### Lattice parameter a and density of states near the Fermi level across crystals of the CsCl type that contain platinum

We report lattice parameter a and density of states near the Fermi level of 8 crystals of the CsCl type that contain platinum, all computed with PBEsol using CP2K.

```
crystal  a (Å)  DOS within 0.2 eV of the Fermi level (states/eV per atom)
ZrPt      3.32                                                       0.96
HfPt      3.29                                                       0.75
AuPt      3.18                                                       0.73
MnPt      3.08                                                       0.56
AlPt      3.07                                                       0.34
ZnPt      3.04                                                       0.47
CoPt      2.98                                                       1.60
NiPt      2.95                                                       1.69
```

Among these crystals, ZrPt shows the largest lattice parameter a and NiPt the smallest, with 3.32 Å and 2.95 Å. No clear trend links the lattice parameter a to the density of states near the Fermi level for these crystals.